This table covers 18 crystals that contain molybdenum. The columns give volume per atom and formation energy, calculated with rev-vdW-DF2 using VASP 6.6.1. The mean atomic mass is not a result of the calculations. It follows from the formula.

| crystal | volume per atom (Å³) | mean atomic mass (u) | formation energy (eV/atom) |
|---|---|---|---|
| CrMoO6 (P2_1/m) | 12.3 | 30.49 | -1.8654 |
| WMoO6 (Amm2) | 12.7 | 46.97 | -2.1410 |
| MoSeO6 (Amm2) | 13.0 | 33.86 | -1.1020 |
| Ti2CuMo (P4/mmm) | 15.0 | 63.81 | -0.1471 |
| TiMo2S6 (P-31m) | 17.8 | 48.01 | -0.9924 |
| NbMo3SeS7 (Pm) | 18.4 | 57.01 | -1.0346 |
| VMoSe2S2 (P3m1) | 18.8 | 61.49 | -0.8689 |
| W2MoSe2S4 (Cm) | 18.8 | 83.31 | -0.8593 |
| ZrMoCl4 (P2/m) | 19.8 | 54.83 | -1.2761 |
| PtMoSnS6 (P3m1) | 19.8 | 66.90 | -0.5164 |
| MoSe2 (CdI2 type) | 20.3 | 84.63 | -0.4544 |
| W3MoTe2Se2S4 (Pm) | 20.5 | 99.07 | -0.6425 |
| TiTa2Mo2Se10 (P3m1) | 21.0 | 92.76 | -0.7161 |
| TiPtMoSe6 (R3) | 21.6 | 90.30 | -0.5356 |
| Mo4Te7Se (P3m1) | 24.7 | 113.00 | -0.2984 |
| PtMoTe4 (P-6m2) | 25.5 | 133.57 | -0.1282 |
| WMoTe4 (Cm) | 25.6 | 131.70 | -0.1512 |
| TiReMo2Te8 (P-6m2) | 25.9 | 120.56 | -0.2198 |

For the formation energy, WMoO6 marks the low end of the table and PtMoTe4 the high end. On the whole, the mean atomic mass follows the formation energy upward.

One exception involves Ti2CuMo and W3MoTe2Se2S4. Of the two, Ti2CuMo has the higher formation energy, -0.1471 eV/atom to -0.6425 eV/atom. Its mean atomic mass, at 63.81 u, is lower than the 99.07 u of W3MoTe2Se2S4. A further exception is PtMoSnS6 compared with TiTa2Mo2Se10. The formation energy of PtMoSnS6 is higher: -0.5164 eV/atom versus -0.7161 eV/atom. Its mean atomic mass is still lower: 66.90 u versus 92.76 u. The 3 crystals that contain oxygen have a mean formation energy of -1.7028 eV/atom. The others average -0.5894 eV/atom.